Crystals that contain silicon: density of states near the Fermi level and density

For 11 crystals that contain silicon, the density of states near the Fermi level and density were calculated with LDA using CP2K, and the results are collected in the table below.

```
crystal     structure  DOS within 0.2 eV of the Fermi level (states/eV per atom)  density (g/cm³)
Zr3Si2         P4/mbm                                                       0.73            6.152
Ti4Si3Ge         P2/m                                                       0.49            5.084
CoSi        NiAs type                                                       0.48            6.140
ZrTiSi3Ge          C2                                                       0.35            5.399
LaCu2Si2       I4/mmm                                                       0.26            6.558
ZrSi        rock salt                                                       0.24            5.321
Si4Ge2SnC3       P3m1                                                       0.19            4.833
BSi2N            Pmm2                                                       0.17            3.157
SiC         rock salt                                                       0.13            4.169
Si4GeSn2C          Cm                                                       0.09            4.514
ZnSi2GeN4         I-4                                                       0.09            4.752
```

The highest density here is that of LaCu2Si2, 6.558 g/cm³, and the lowest is found for BSi2N, 3.157 g/cm³. As the density of states near the Fermi level becomes higher, the density mostly becomes higher too, with some exceptions. Ti4Si3Ge and LaCu2Si2 go against this tendency. The density of states near the Fermi level is higher for Ti4Si3Ge (0.49 states/eV per atom) than for LaCu2Si2 (0.26 states/eV per atom), whereas the density of Ti4Si3Ge, 5.084 g/cm³, is lower than that of LaCu2Si2, 6.558 g/cm³.